The table below lists the density and volume per atom of 9 crystals of three elements, which I calculated with PBEsol in VASP 6.6.1.

\begin{tabular}{lrr}
\hline
crystal & density (g/cm³) & volume per atom (Å³) \\
\hline
NbWC (R3m) & 12.287 & 13.0 \\
TaMo2B6 (P6/mmm) & 9.197 & 8.8 \\
TiGaFe2 (Heusler) & 8.008 & 11.9 \\
CuPdO2 (R-3m) & 7.671 & 10.9 \\
BaHgP (P6\_3/mmc) & 7.525 & 27.1 \\
Ga2CO (R-3m) & 6.794 & 10.2 \\
SiGe5N8 (I-4) & 5.434 & 11.0 \\
Ga4SbAs3 (R3m) & 5.379 & 24.1 \\
FeCoSi4 (C2/m) & 4.987 & 12.6 \\
\hline
\end{tabular}

If we sort the table by volume per atom, TaMo2B6 comes at one end with 8.8 Å³ and BaHgP at the other with 27.1 Å³. Here density and volume per atom do not follow each other in any obvious way. I will use a simple relation: density equals mean atomic mass over volume per atom. Taking u and Å³, a factor of 1.6605 converts the result to g/cm³. CuPdO2 and BaHgP have nearly the same density (7.671 g/cm³ and 7.525 g/cm³), but their volume per atom differs clearly: 10.9 Å³ against 27.1 Å³.